Arsenic interstitials: defect formation energy and maximum gap near the Fermi level

Below are the defect formation energy and maximum gap near the Fermi level of 8 arsenic interstitials. All values come from PBEsol calculations run in VASP.

| crystal | crystal structure | defect | defect formation energy (eV) | max. gap near the Fermi level (eV) |
|---|---|---|---|---|
| CdAs2O6 | P-31m | As interstitial, cell of 28 atoms | 5.064 | 1.27 |
| Al2AsP | P3m1 | As interstitial, cell of 37 atoms | 2.850 | 0.95 |
| Ag3AsS3 | R3c | As interstitial, cell of 29 atoms | 0.920 | 0.69 |
| GaAs | I-4m2 | As interstitial, −3% biaxial strain in the (001) plane, cell of 33 atoms | 3.599 | 0.58 |
| AlGaAsP | Pmm2 | As interstitial, cell of 33 atoms | 3.386 | 0.43 |
| Al7Sb3As4 | R3m | As interstitial, cell of 43 atoms | 2.395 | 0.39 |
| AlB2Sb2As | P3m1 | As interstitial, cell of 25 atoms | 3.182 | 0.27 |
| Al4AsP3 | R3m | As interstitial, cell of 49 atoms | 3.283 | 0.22 |

Sorting the crystals by defect formation energy reveals no clear pattern in the maximum gap near the Fermi level. At 5.064 eV, the defect formation energy of the As interstitial in CdAs2O6 is the highest in the table. The lowest is that of the As interstitial in Ag3AsS3, at 0.920 eV. Only neutral defects are considered. Atoms removed or added are exchanged with the pure elements.